## Crystals of two elements: band gaps

This table lists the band gaps of 15 crystals of two elements, which I calculated with HSE06 in VASP. All structures come from an earlier relaxation with LDA, and I used them as they were. The mean atomic mass is not a result of the calculations. It follows directly from each formula.

```
crystal	structure	mean atomic mass (u)	band gap (eV)
SiO2	rutile	20	7.7
Al2O3	R-3c	20	8.3
TiO2	Pbcn	27	4.3
TiO2	C2/m	27	4.4
TiO2	I4_1/amd	27	3.6
NiO	zinc blende	37	0.0
GaN	zinc blende	42	3.2
GaN	wurtzite	42	3.4
In2O3	R-3c	56	2.9
CeO2	I4_1/amd	57	3.5
K3Sb	Fm-3m	60	1.9
NiAs2	C2/c	70	1.2
GeSe	rock salt	76	0.2
GeSe2	P3_221	77	1.7
Ba3Si2	P4_32_12	94	0.9
```

As a rule, the mean atomic mass is lower where the band gap is larger, though not in every case. Against this tendency, the mean atomic mass of K3Sb (60 u) is higher than that of NiO (37 u), although K3Sb has a larger band gap (1.9 eV against 0.0 eV).